### Table of crystals of space group Im-3m with elastic constant C44, Young's modulus and minimum optical phonon frequency

Here we collect elastic constant C44, Young's modulus and minimum optical phonon frequency of 11 crystals of space group Im-3m, each value calculated with PET-OMat-S using UPET 0.3.1.

```
crystal	C44 (GPa)	Young's modulus (GPa)	min. optical phonon at Γ (cm⁻¹)
Y3ScAu4	32.50	71	-25.7
Fe4Co3Pd	112.90	98	-40.2
Hf4Co3Ni	49.57	124	22.6
Y3ScRh4	39.24	124	75.2
Ta5W3	44.86	139	113.9
Hf4Ni7Ge6	55.88	147	35.1
Ti4Ni7Ge6	57.87	155	29.1
Fe5W3	107.04	156	78.7
Zr4Ni7Ge6	65.65	161	50.4
Ta3Mo5	61.93	208	134.5
Al4Co3Rh	128.92	235	167.7
```

The table shows the minimum optical phonon frequency mostly following the Young's modulus: higher Young's modulus, higher minimum optical phonon frequency. Ti4Ni7Ge6 and Y3ScRh4 do not fit the tendency. With the higher Young's modulus (155 GPa against 124 GPa), Ti4Ni7Ge6 still has the lower minimum optical phonon frequency (29.1 cm⁻¹ against 75.2 cm⁻¹). Al4Co3Rh has the highest minimum optical phonon frequency in the table, at 167.7 cm⁻¹, and Fe4Co3Pd the lowest, at -40.2 cm⁻¹.

Reading the table: negative frequencies are imaginary ones, and they show that this form of the structure is not stable.